The table lists net spin moment per atom and band gap for 7 films that contain tungsten, calculated with r2SCAN in VASP. Geometries come from a prior relaxation with PBEsol.

```
crystal	crystal structure	film	net moment per atom (μB)	band gap (eV)
MnWO4(001)	P2/c	5.0 Å	0.8	2.5
Fe3W(111)	Cu3Au type	6.2 Å	1.1	0.0
Mn2AlW(110)	Heusler	6.2 Å	1.0	0.0
Co5W4Si6(110)	–	9 Å, W at the surface	0.2	0.0
NiWO4(001)	P2/c	4.9 Å	0.3	1.9
VWSi3Ge(010)	Amm2	6.8 Å	0.3	0.0
Cr3W2B10(11-20)	–	7 Å, W at the surface	0.4	0.0
```

Fe3W(111) has the largest net spin moment per atom (1.1 μB), Co5W4Si6(110) the smallest net spin moment per atom (0.2 μB). Here the band gap says little about the net spin moment per atom.